### Calculated mean nearest-neighbour distance and minimum direct gap of films that contain copper

The table below gathers 13 films that contain copper and gives their mean nearest-neighbour distance and minimum direct gap, all calculated with HSE06 in the unnamed plane-wave code.

```
crystal             crystal structure    film  mean nearest-neighbour distance (Å)  minimum direct gap (eV)
AlCuO2(10-10)                P6_3/mmc  12.3 Å                                 1.86                     3.62
CuScO2(11-20)                    R-3m   4.8 Å                                 1.88                     3.40
Ba2Cu2O3(100)                    C2/m   6.5 Å                                 1.97                     3.25
AlCu2BS4(100)                     I-4  10.1 Å                                 2.03                     1.94
CuBSe2(110)                     I-42d   5.6 Å                                 2.08                     1.94
Cu2SiS3(110)                   Cmc2_1  10.9 Å                                 2.15                     2.85
Sr2ZnCu2S2O2(100)              I4/mmm   6.0 Å                                 2.24                     1.61
SrCu2SiS4(100)                  I-42m   9.2 Å                                 2.28                     2.52
HfCu2Se3(110)                    C2/m   3.7 Å                                 2.37                     2.14
Mg2InCuS4(100)                  I-42m   5.6 Å                                 2.38                     2.42
CaCu2S2(11-20)                  P-3m1  11.5 Å                                 2.42                     2.26
Al2CuAgTe4(100)                 I-42m   6.1 Å                                 2.53                     1.48
In2CuAgTe2Se2(100)                 C2  15.2 Å                                 2.56                     1.47
```

Broadly speaking, a larger mean nearest-neighbour distance goes hand in hand with a smaller minimum direct gap in this table. Not every crystal follows suit. Although SrCu2SiS4(100) exceeds AlCu2BS4(100) in mean nearest-neighbour distance, with 2.28 Å against 2.03 Å, its minimum direct gap of 2.52 eV is larger than that of AlCu2BS4(100), which is 1.94 eV. At one end of the range stands In2CuAgTe2Se2(100), whose mean nearest-neighbour distance of 2.56 Å is the largest here. At the other end is AlCuO2(10-10), with 1.86 Å.